## Films that contain magnesium: surface energy and mean nearest-neighbour distance

We calculated surface energy and mean nearest-neighbour distance for 20 films that contain magnesium with PBE, running VASP. The values follow.

```
crystal,crystal structure,film,surface energy (J/m²),mean nearest-neighbour distance (Å)
MgCd4Se5(11-20),R3m,4.4 Å,0.24,2.5795
BaMg2P2(11-20),P-3m1,6.6 Å,0.75,2.6941
MgPbO2(100),P4/nmm,4.8 Å,1.04,2.0566
MgZn2SeS2(11-20),P3m1,4.0 Å,0.28,2.3293
MgAl4(10-11),R-3m,7.6 Å,0.82,2.7506
MgCd3Te2Se2(11-20),P3m1,11.3 Å,0.19,2.6824
Mg2As2O7(110),C2/m,5.2 Å,0.52,1.7696
Mg2CdHgTe4(010),Cm,11.7 Å,0.23,2.7977
MgCuSn(110),half-Heusler,8.8 Å,0.87,2.6656
MgPb(100),Pmma,16.0 Å,0.35,3.2363
Mg3Cd(10-11),P6_3/mmc,14.9 Å,0.72,3.0784
MgAu(110),CsCl type,4.7 Å,0.81,2.8001
Mg4TeSe3(11-20),R3m,6.5 Å,0.40,2.5657
MgSiO3(11-20),R3c,9.8 Å,1.02,1.7452
YMg(110),CsCl type,13.4 Å,0.95,3.2521
MgHg4S5(11-20),R3m,4.2 Å,0.17,2.4643
MgZn4S5(11-20),R3m,3.9 Å,0.33,2.2783
MgMnS2(010),Cm,3.6 Å,0.35,2.3860
Mg2Pb(110),antifluorite,9.8 Å,0.48,2.9569
MgIn3(111),Cu3Au type,5.4 Å,0.40,3.2197
```

No clear link between surface energy and mean nearest-neighbour distance appears here. For the 3 crystals that contain oxygen, the surface energy averages 0.86 J/m². The remaining crystals average 0.49 J/m².